# Calculated density and mean nearest-neighbour distance for crystals of three elements

10 crystals of three elements. Columns: density and mean nearest-neighbour distance. Values calculated with MACE-MPA-0, run in MACE. Note on mean atomic mass: derived from the formula only.

| crystal | mean atomic mass (u) | density (g/cm³) | mean nearest-neighbour distance (Å) |
|---|---|---|---|
| YAl2N3 (P3m1) | 30.82 | 3.90 | 1.97 |
| Sc2ZnSi (P4/mmm) | 45.84 | 4.21 | 2.86 |
| Al5Ga3N8 (Cm) | 28.51 | 4.28 | 1.91 |
| BaZrO3 (Imma) | 55.31 | 5.96 | 2.28 |
| HfTi4N5 (Immm) | 44.00 | 7.26 | 2.13 |
| Li4MgHg3 (Im-3m) | 81.73 | 7.40 | 2.88 |
| Nb3CrN4 (C2/m) | 48.34 | 7.63 | 2.14 |
| Cu3BiO4 (I-42m) | 57.95 | 8.05 | 2.05 |
| Hf2SnO6 (Immm) | 63.52 | 9.60 | 2.20 |
| Co3Ni3Pt2 (C2/m) | 92.88 | 12.45 | 2.58 |

Where the mean atomic mass is higher, the mean nearest-neighbour distance is mostly larger too. Cu3BiO4 vs Sc2ZnSi: the mean atomic mass of Cu3BiO4 is higher (57.95 u vs 45.84 u), its mean nearest-neighbour distance smaller (2.05 Å vs 2.86 Å). Contrary to the trend. Li4MgHg3 has the largest mean nearest-neighbour distance in the table, 2.88 Å. Al5Ga3N8 has the smallest, 1.91 Å.